**Crystals of space group P3m1: effective electron mass, elastic constant C44, density and shear modulus from calculation**

This table reports the effective electron mass, elastic constant C44, density and shear modulus of 12 crystals of space group P3m1, calculated with r2SCAN using the unnamed code.

```
crystal     electron mass (mₑ)  C44 (GPa)  density (g/cm³)  shear modulus (GPa)
ScAl2InN4                 0.30      52.42              4.4                 68.6
ScIn3N4                   0.14      51.47              6.1                 54.1
Al3AsP2                   0.32      43.48              2.8                 49.3
ZrSiC2                    0.75       4.72              4.5                 36.4
AlAgS2                    0.22      21.33              4.5                 34.3
Be2CdHgS4                 0.22      25.15              4.8                 28.6
Zn4TeSe3                  0.13      23.20              5.4                 27.9
Zn3Te2Se                  0.13      23.06              5.5                 26.3
MgZn2Se3                  0.15      19.99              4.5                 24.3
Zn2CdHgS4                 0.14      19.08              5.3                 22.7
ZnCd5Se3S3                0.13      14.72              5.1                 17.5
MgCd5Se3S3                0.14      14.14              4.8                 16.5
```

In most cases, a higher elastic constant C44 goes together with a higher shear modulus. An exception is Zn3Te2Se: its elastic constant C44 (23.06 GPa) is higher than that of ZrSiC2 (4.72 GPa), yet its shear modulus, 26.3 GPa, is lower than that of ZrSiC2 (36.4 GPa). The tendency is also broken by Zn4TeSe3 and AlAgS2, since Zn4TeSe3, despite its higher elastic constant C44 (23.20 GPa, compared with 21.33 GPa for AlAgS2), has a shear modulus of 27.9 GPa, which is lower than the 34.3 GPa of AlAgS2.